For this exercise I calculated the volume per atom and shear modulus of 17 crystals that contain nickel with PET-OMat-S, running UPET 0.3.1, and collected the results in the table below.

\begin{tabular}{lrrr}
\hline
crystal & structure & volume per atom (Å³) & shear modulus (GPa) \\
\hline
NiIrRu & I4mm & 13.141 & 148.2 \\
Fe7NiB4 & Cmm2 & 9.009 & 119.6 \\
Co3Ni3W2 & Pmmm & 11.771 & 100.7 \\
FeCo3Ni3Pt & C2/m & 11.660 & 92.7 \\
Fe2Ni3 & Immm & 11.140 & 81.8 \\
CoNi2Cu4Ir & Pm & 11.876 & 69.7 \\
ZrTiNi2Si4 & Pm & 13.814 & 66.4 \\
NiPtAs4 & P2\_1/c & 17.402 & 61.1 \\
ZrNiSi2 & P4mm & 15.199 & 58.0 \\
VZnNi & Imm2 & 12.479 & 50.8 \\
Ni2AsP & C2/m & 13.442 & 49.8 \\
Co2NiPtSi8 & P2/m & 13.719 & 43.8 \\
NiSi2 & fluorite & 13.335 & 39.3 \\
Ti3AlCoNiRh2 & Amm2 & 13.980 & 34.7 \\
NiRuGe2 & P4/mmm & 13.546 & 32.9 \\
NiPdTe2Se2 & P2/m & 22.092 & 23.1 \\
Al3In3Ni2 & P2/m & 18.073 & 20.2 \\
\hline
\end{tabular}

The shear modulus ranges from 20.2 GPa for Al3In3Ni2 up to 148.2 GPa for NiIrRu. In most cases, the crystals whose shear modulus is higher are those whose volume per atom is smaller. Not every pair fits. The volume per atom of NiPtAs4 is larger than that of NiSi2 (17.402 Å³ against 13.335 Å³), although the shear modulus of NiPtAs4 is higher (61.1 GPa against 39.3 GPa). NiIrRu and Fe2Ni3 do not follow the tendency either: NiIrRu has the higher shear modulus (148.2 GPa against 81.8 GPa), yet its volume per atom is larger (13.141 Å³ against 11.140 Å³). I split the table into the 3 crystals that contain iron and the remaining ones. Their mean shear moduli are 98.0 GPa and 57.0 GPa.